# Computed density of states near the Fermi level, work function and surface energy of films with (110) faces

For each of 10 films with (110) faces, the table gives the density of states near the Fermi level, work function and surface energy as calculated with PBEsol in VASP 6.6.1.

| crystal | crystal structure | film | DOS within 0.2 eV of the Fermi level (states/eV per atom) | work function (eV) | surface energy (J/m²) |
|---|---|---|---|---|---|
| Al2CoAg(110) | P4/mmm | 4.0 Å | 0.7 | 4.584 | 1.684 |
| Zn2PdPt(110) | Pmmm | 6.6 Å | 0.4 | 4.965 | 1.481 |
| Ni3Pt(110) | P4/mmm | 3.7 Å | 1.7 | 5.371 | 2.426 |
| WP(110) | I4_1md | 4.5 Å | 0.6 | 4.928 | 2.068 |
| LiAl2Rh(110) | Heusler | 12.7 Å | 0.4 | 4.313 | 1.488 |
| NiRuSi2(110) | P4/mmm | 8.2 Å | 0.6 | 4.778 | 1.312 |
| Fe3Sn(110) | Fm-3m | 8.4 Å | 0.9 | 4.597 | 1.724 |
| Co3Ru2Si5(110) | P4/mmm | 8.1 Å | 0.5 | 4.808 | 1.360 |
| WGe2(110) | I4/mmm | 9.4 Å | 0.6 | 4.469 | 1.915 |
| TaRe2(110) | I4/mmm | 4.5 Å | 0.8 | 4.642 | 2.857 |

Across the table, the density of states near the Fermi level and the work function vary without a clear pattern between them.